# Crystals that contain tin: formation energies

The table lists the formation energies of 16 crystals that contain tin, calculated with LDA in VASP. We take the mean atomic mass from the formula. It is not a calculation result.

```
crystal      structure  mean atomic mass (u)  formation energy (eV/atom)
Nb3Ge2Sn2C3        R3m                    70                        0.44
Ge3Sn              R3m                    84                        0.05
Si2Ge9Sn            Cm                    69                        0.02
MnAgPtSn         F-43m                   119                       -0.01
ZnSnN2          Pca2_1                    53                       -0.17
SnSe2         P6_3/mmc                    92                       -0.18
Mg8SiGe2Sn      I4/mmm                    41                       -0.26
CdSnTe2           R-3m                   122                       -0.27
In3Au2Pd2Sn       Amm2                   134                       -0.35
AuRhSn2          P-3m1                   134                       -0.39
MgSn5Se6          Cmm2                    91                       -0.40
PbSnS2          P2_1/c                    98                       -0.58
La3Sn7            Cmmm                   125                       -0.71
HfSnTe2S2           Pm                   103                       -0.74
Sc2CdSnO6        P-6m2                    42                       -2.56
HfSnO4          P2_1/m                    60                       -2.95
```

The formation energy gives no useful indication of the mean atomic mass here. Nb3Ge2Sn2C3 has the highest formation energy in the table, at 0.44 eV/atom, and HfSnO4 the lowest, at -2.95 eV/atom. For the 4 crystals that contain germanium, the formation energy averages 0.06 eV/atom. The rest average -0.78 eV/atom.